Computed change in volume per atom and distance to the site's neighbours across point defects in crystals that contain selenium

The table below lists the change in volume per atom and distance to the site's neighbours of 8 point defects in crystals that contain selenium, all calculated with PBE+D3(BJ) in GPAW.

<table>
<tr><th>crystal</th><th>crystal structure</th><th>defect</th><th>change in volume (%)</th><th>mean distance to neighbours (Å)</th></tr>
<tr><td>Ga8Se7S</td><td>P3m1</td><td>14.3% As</td><td>-1.1</td><td>2.436</td></tr>
<tr><td>GaInSe2</td><td>P3m1</td><td>Zn-doped, cell of 32 atoms</td><td>-1.1</td><td>2.508</td></tr>
<tr><td>NbWSeS3</td><td>P3m1</td><td>8.33% As</td><td>0.0</td><td>2.546</td></tr>
<tr><td>GaSe</td><td>R3m</td><td>Ge-doped, cell of 28 atoms</td><td>0.5</td><td>2.555</td></tr>
<tr><td>Nb2SeS3</td><td>P3m1</td><td>Br-doped, cell of 24 atoms</td><td>1.1</td><td>2.668</td></tr>
<tr><td>TaMoSe2S2</td><td>P-6m2</td><td>Te-doped, cell of 24 atoms</td><td>1.3</td><td>2.696</td></tr>
<tr><td>W4Te3Se5</td><td>P3m1</td><td>6.67% I</td><td>1.1</td><td>2.796</td></tr>
<tr><td>Hf5Se8S2</td><td>P3m1</td><td>12.5% Sb</td><td>0.2</td><td>3.016</td></tr>
</table>

There is a general tendency for a larger change in volume per atom to come with a larger distance to the site's neighbours, with some exceptions. Compare Hf5Se8S2 with 12.5% Sb with Br-doped Nb2SeS3: the distance to the site's neighbours is larger for Hf5Se8S2 with 12.5% Sb (3.016 Å against 2.668 Å), while the change in volume per atom is smaller (0.2 % against 1.1 %). The mean change in volume per atom is -0.6 % among the 3 crystals that contain gallium and 0.7 % among the rest.